### Crystals of space group P4/nmm, computed formation energy, minimum direct gap, maximum zone-centre phonon frequency without LO shift and mean nearest-neighbour distance

Below are the formation energy, minimum direct gap, maximum zone-centre phonon frequency without LO shift and mean nearest-neighbour distance of 10 crystals of space group P4/nmm, each obtained from an r2SCAN calculation in VASP.

```
crystal  formation energy (eV/atom)  minimum direct gap (eV)  max. phonon at Γ, no LO shift (cm⁻¹)  mean nearest-neighbour distance (Å)
RbKS                         -1.215                     2.69                                   202                               3.1729
BaCdSbF                      -2.035                     0.56                                   230                               2.8110
KCdP                         -0.470                     1.05                                   254                               2.9436
BaCdAsF                      -2.103                     1.30                                   257                               2.7208
BaCdPF                       -2.052                     1.45                                   296                               2.6759
MgCuP                        -0.492                     0.92                                   346                               2.4833
CaLiSb                       -1.078                     1.20                                   375                               2.9673
LaCuTeO                      -2.122                     1.51                                   411                               2.5239
LaCuSeO                      -2.262                     1.87                                   445                               2.4407
LaCuSO                       -2.311                     1.96                                   470                               2.3813
```

A higher maximum zone-centre phonon frequency without LO shift mostly goes with a smaller mean nearest-neighbour distance in this table. CaLiSb has a higher maximum zone-centre phonon frequency without LO shift than BaCdAsF (375 cm⁻¹ against 257 cm⁻¹). Its mean nearest-neighbour distance is nevertheless larger: 2.9673 Å against 2.7208 Å. Along BaCdPF 296 cm⁻¹, BaCdAsF 257 cm⁻¹, BaCdSbF 230 cm⁻¹, one element moves down its group and the maximum zone-centre phonon frequency without LO shift drops each time.

Whether each crystal can actually be made is not settled by these calculations. Some are known only on paper.